**Calculated band gaps of crystals of space group Pnma that contain germanium**

The 6 crystals of space group Pnma that contain germanium below are listed with their band gaps, computed by LDA in Quantum ESPRESSO 7.5. All calculations use structures previously relaxed with PBEsol. Mean atomic masses are derived from the formulas, not from the calculations.

```
crystal	band gap (eV)	mean atomic mass (u)
PtGe	0.0	133.86
Sr2Ge	0.3	82.62
GeS	0.8	52.34
TiNiGe	0.0	59.73
MgGeO3	3.1	28.99
NiGe	0.0	65.66
```

A higher mean atomic mass mostly goes with a smaller band gap in these crystals. A deviation: Sr2Ge has mean atomic mass 82.62 u and band gap 0.3 eV, while TiNiGe has mean atomic mass 59.73 u and band gap 0.0 eV. Although the mean atomic mass of Sr2Ge is higher, its band gap is larger.